For 13 films that contain tellurium, the density of states near the Fermi level and work function were calculated with PBE, using CP2K, and the results are collected in the following table. The geometries were taken from an earlier relaxation carried out with PBEsol.

```
crystal         crystal structure                     film  DOS within 0.2 eV of the Fermi level (states/eV per atom)  work function (eV)
AgSbTe2(11-20)               R-3m                    8.6 Å                                                       0.18                 4.3
CrCdTe2(010)                  R3m                    8.9 Å                                                       0.26                 4.6
CdSnTe2(001)                    –  13 Å, Cd at the surface                                                       0.31                 4.6
Cr3Te4(110)                  C2/m                   11.2 Å                                                       0.33                 4.7
PtTeSe(10-10)               P-3m1                   13.6 Å                                                       0.35                 4.9
ZnSnTe2(001)                    –  13 Å, Zn at the surface                                                       0.35                 4.8
Na2LiTe3(100)                Cmcm                   14.1 Å                                                       0.36                 3.8
VNiTe4(010)                P2_1/m                    5.4 Å                                                       0.40                 4.1
TlCu2Te2(100)              I4/mmm                    7.8 Å                                                       0.51                 4.8
PtTe(10-10)             NiAs type                   18.3 Å                                                       0.54                 4.6
Rh3Te2(100)                  Cmcm                    7.4 Å                                                       0.54                 4.5
PtTe2(11-20)            CdI2 type                    4.1 Å                                                       0.57                 3.8
Pt2Te3Se(010)                  Cm                    8.0 Å                                                       0.62                 4.9
```

The density of states near the Fermi level and the work function appear to vary independently of each other in this set.